## Crystals of space group P2_1: maximum zone-centre phonon frequency without LO shift, shear modulus, density and bulk modulus

The following table contains calculated values of maximum zone-centre phonon frequency without LO shift, shear modulus, density and bulk modulus for 10 crystals of space group P2_1. The calculations were carried out in UPET 0.3.1 with PET-OMat-S.

| crystal | max. phonon at Γ, no LO shift (cm⁻¹) | shear modulus (GPa) | density (g/cm³) | bulk modulus (GPa) |
|---|---|---|---|---|
| RuMoGe2 | 296 | 77.0 | 9.383 | 173.5 |
| Ru2Sb2TeS | 348 | 74.1 | 8.074 | 117.4 |
| Co2GeSeS2 | 360 | 84.0 | 6.297 | 127.8 |
| MnAlFeAs | 378 | 68.9 | 6.756 | 116.7 |
| CoAsP | 408 | 95.1 | 6.328 | 148.2 |
| CoRuSiGe | 422 | 76.3 | 8.376 | 173.1 |
| VCrSi2 | 464 | 96.4 | 5.192 | 174.5 |
| HfNbO4 | 718 | 87.0 | 8.059 | 203.8 |
| Mg2SiGeN4 | 878 | 95.7 | 3.725 | 156.4 |
| CrWO6 | 1022 | 51.5 | 5.121 | 80.5 |

- The shear modulus ranges from 51.5 GPa for CrWO6 to 96.4 GPa for VCrSi2.
- A higher shear modulus mostly goes with a higher bulk modulus in this table, but not in every case.
- An exception to this tendency is formed by CoAsP and RuMoGe2. The shear modulus of CoAsP is higher (95.1 GPa against 77.0 GPa), yet its bulk modulus (148.2 GPa) is lower than that of RuMoGe2 (173.5 GPa).
- Another exception is seen when Co2GeSeS2 is compared with CoRuSiGe. Although the shear modulus of Co2GeSeS2 is higher (84.0 GPa versus 76.3 GPa), the bulk modulus of Co2GeSeS2 is lower, with 127.8 GPa against 173.1 GPa.
- The 3 crystals that contain silicon have a mean shear modulus of 89.5 GPa. For the others, a mean of 76.8 GPa is found.